## Zinc-doped crystals: maximum gap near the Fermi level, distance to the site's neighbours and substitution energy

For 7 zinc-doped crystals, the maximum gap near the Fermi level, distance to the site's neighbours and substitution energy were calculated with r2SCAN using VASP, and the results are collected in the table below.

```
crystal,crystal structure,defect,max. gap near the Fermi level (eV),mean distance to neighbours (Å),substitution energy (eV)
AlCuO2,P6_3/mmc,"Zn-doped, cell of 32 atoms",1.182,1.9713,0.8
AlGaAg2Te4,I-4,"Zn-doped, cell of 32 atoms",1.112,2.6385,0.8
Ga2BiSe4,P4/nnc,"Zn-doped, cell of 28 atoms",2.081,2.4731,1.2
Cr2O3,R-3c,"Zn-doped, cell of 40 atoms",2.243,2.0926,2.9
YAlN2,R-3m,"Zn-doped, cell of 28 atoms",1.499,2.2868,4.1
Li3BN2,P4_2/mnm,"Zn-doped, cell of 24 atoms",2.645,1.7538,5.4
Al2O3,R3m,"Zn-doped, cell of 35 atoms",4.794,2.1051,5.7
```

On balance, a larger maximum gap near the Fermi level goes with a higher substitution energy in this set. An exception is Zn-doped Ga2BiSe4 compared with Zn-doped YAlN2: although the maximum gap near the Fermi level of Zn-doped Ga2BiSe4 is larger (2.081 eV against 1.499 eV), its substitution energy is lower (1.2 eV against 4.1 eV).